Results for crystals that contain oxygen: Debye temperature, shear modulus, formation energy and Poisson's ratio

Here we summarize SevenNet-0 calculations in SevenNet of the Debye temperature, shear modulus, formation energy and Poisson's ratio for 12 crystals that contain oxygen. Whether all of these crystals can actually be made is not something these calculations tell us. Some exist only on paper.

\begin{tabular}{lrrrr}
\hline
crystal & elastic Debye temperature (K) & shear modulus (GPa) & formation energy (eV/atom) & Poisson's ratio \\
\hline
ZnSiO3 (Ibam) & 412 & 28.9 & -2.28 & 0.39 \\
Zn2SiSnO6 (P2\_1/c) & 600 & 93.9 & -1.76 & 0.30 \\
MgGe2O5 (Cmcm) & 577 & 69.7 & -1.93 & 0.31 \\
Sc2AlGa3In2O12 (R3) & 516 & 66.6 & -2.33 & 0.32 \\
Li8SeS3O16 (P1) & 383 & 16.4 & -1.82 & 0.30 \\
KNaBi2O6 (R3) & 254 & 21.9 & -1.21 & 0.31 \\
GdSiO (R-3m) & 274 & 28.9 & -2.13 & 0.33 \\
HfTiO (P2/c) & 393 & 77.7 & -1.87 & 0.35 \\
GaInSn2O6 (R3) & 373 & 45.4 & -1.49 & 0.35 \\
BaPbO3 (Imma) & 253 & 29.2 & -1.75 & 0.36 \\
SiSbAsO7 (P6\_3) & 372 & 28.9 & -1.54 & 0.29 \\
Zr2CO (P6\_3/mmc) & 471 & 74.3 & -1.71 & 0.33 \\
\hline
\end{tabular}

Of all the crystals listed, ZnSiO3 has the highest Poisson's ratio (0.39) and SiSbAsO7 the lowest (0.29). Knowing the formation energy of a crystal here tells you little about its Poisson's ratio.